This table collects MACE-MPA-0 results for the mean nearest-neighbour distance, elastic constant C44 and elastic constant C11 of 9 crystals that contain zinc. I performed the calculations with MACE 0.3.16. The mean atomic mass in the table is not a result of the calculations but follows directly from each formula.

| crystal | structure | mean atomic mass (u) | mean nearest-neighbour distance (Å) | C44 (GPa) | C11 (GPa) |
|---|---|---|---|---|---|
| Zn4SiSnO8 | I-4 | 38.31 | 1.8587 | 47 | 134 |
| CaZnO2 | P3m1 | 34.36 | 2.0630 | 24 | 126 |
| ZnS | R3m | 48.72 | 2.3592 | 26 | 115 |
| ZnIrAs2 | R3m | 101.86 | 2.3983 | 7 | 58 |
| MgZn2HgS4 | P3m1 | 60.49 | 2.4104 | 17 | 88 |
| Zn2CuAu | Heusler | 97.82 | 2.6749 | 51 | 112 |
| ZnNiBi2 | P-3m1 | 135.51 | 2.7000 | 36 | 96 |
| Mg5ZnSe6 | P4/mmm | 55.06 | 2.7266 | 42 | 121 |
| Mg2ZnAg3 | R-3m | 72.93 | 2.7971 | 25 | 117 |

At the upper end of the elastic constant C11 values lies Zn4SiSnO8 with 134 GPa. At the lower end lies ZnIrAs2 with 58 GPa. In general, the elastic constant C11 is lower where the mean atomic mass is higher, although the trend is not strict. Compare Zn2CuAu and MgZn2HgS4. The mean atomic mass of Zn2CuAu is higher (97.82 u against 60.49 u), but its elastic constant C11 is higher (112 GPa against 88 GPa), contrary to the tendency.